Band gap and electron affinity for a set of films with (100) faces

Values of band gap and electron affinity for 19 films with (100) faces are given below. They were calculated with GPAW at the PBE level. All structures had first been relaxed using PBEsol.

| crystal | crystal structure | film | band gap (eV) | electron affinity (eV) |
|---|---|---|---|---|
| HfO2(100) | – | 9 Å, Hf at the surface | 3.241 | 1.8 |
| Zr2Hf3O10(100) | – | 9 Å, Zr at the surface | 2.957 | 2.0 |
| Na5Br2Cl3(100) | C2/m | 9.1 Å | 4.342 | 2.1 |
| BaLiGaP2(100) | I-4m2 | 4.0 Å | 0.963 | 2.6 |
| ZrSe2(100) | Pca2_1 | 10.0 Å | 0.820 | 3.2 |
| Si5C(100) | I-4m2 | 3.6 Å, H-capped | 0.996 | 3.3 |
| Zr4HfO10(100) | I4/m | 8.0 Å | 0.739 | 3.4 |
| AlGa2P3(100) | Imm2 | 3.9 Å | 2.031 | 3.6 |
| LiSnSb(100) | Cmc2_1 | 8.5 Å | 0.492 | 3.7 |
| Ga2InAs2P(100) | I-4m2 | 4.0 Å | 1.196 | 3.8 |
| LaTaSi2O8(100) | I-4m2 | 6.9 Å | 3.246 | 3.9 |
| Te8Se(100) | C2 | 7.4 Å | 0.786 | 4.0 |
| HfTiO4(100) | C2 | 4.8 Å | 3.907 | 4.0 |
| ZrTiO4(100) | I-4m2 | 5.8 Å | 2.516 | 4.1 |
| GeO2(100) | P4_12_12 | 9.9 Å | 3.287 | 5.0 |
| GaInO3(100) | C2/m | 19.1 Å | 1.697 | 5.0 |
| ZrHfSe4(100) | I-4m2 | 10.5 Å | 0.518 | 5.2 |
| TiO2(100) | Pbcn | 9.1 Å | 2.482 | 5.3 |
| PbO2(100) | Pbcn | 5.1 Å | 0.518 | 6.7 |

Knowing the electron affinity of a crystal here says little about its band gap. The mean band gap is 0.708 eV for crystals that contain selenium, of which there are 3. For the rest it is 2.163 eV. Compare ZrHfSe4(100) (electron affinity 5.2 eV, band gap 0.518 eV) with TiO2(100) (electron affinity 5.3 eV, band gap 2.482 eV). The electron affinities are close, the band gaps clearly differ. Na5Br2Cl3(100) and LiSnSb(100) mark the two ends of the band gap range. The value is 4.342 eV for Na5Br2Cl3(100) and 0.492 eV for LiSnSb(100).